Crystals of three elements, formation energy, density of states near the Fermi level and density

The table below gives formation energy, density of states near the Fermi level and density for 12 crystals of three elements, all calculated with PBEsol using VASP.

```
crystal   structure  formation energy (eV/atom)  DOS within 0.2 eV of the Fermi level (states/eV per atom)  density (g/cm³)
LiNiO2         C2/m                       -1.36                                                       0.36             4.90
NbWS4          Cmmm                       -0.71                                                       0.62             5.95
InCuO          Cmme                       -0.47                                                       0.11             6.32
MgGa3Pt        I4mm                       -0.42                                                       0.33             8.12
ZrVH3          Cmcm                       -0.33                                                       0.57             5.63
Ti3Al2W      P4/mmm                       -0.31                                                       0.67             6.68
TaVFe2       P4/mmm                       -0.18                                                       0.98            11.44
PtRhRu2      I4/mmm                        0.05                                                       1.20            15.10
FeCo6Pd        Pmm2                        0.06                                                       0.93             9.65
In2Ag2Sb         Cm                        0.07                                                       0.37             8.63
Hg2TeS         Ima2                        0.09                                                       0.39             9.50
Ag2PSe         R-3m                        0.18                                                       0.50             7.38
```

Of all entries, Ag2PSe has the highest formation energy, at 0.18 eV/atom, and LiNiO2 has the lowest, at -1.36 eV/atom. Where the density is higher, the formation energy is usually higher too. TaVFe2 does not fit the trend. Compared with Ag2PSe, its density is higher (11.44 g/cm³ against 7.38 g/cm³), while its formation energy is lower (-0.18 eV/atom against 0.18 eV/atom). I also found PtRhRu2 and Hg2TeS going against it. With 15.10 g/cm³ against 9.50 g/cm³, PtRhRu2 has a higher density than Hg2TeS, while its formation energy of 0.05 eV/atom is lower than that of Hg2TeS, which is 0.09 eV/atom.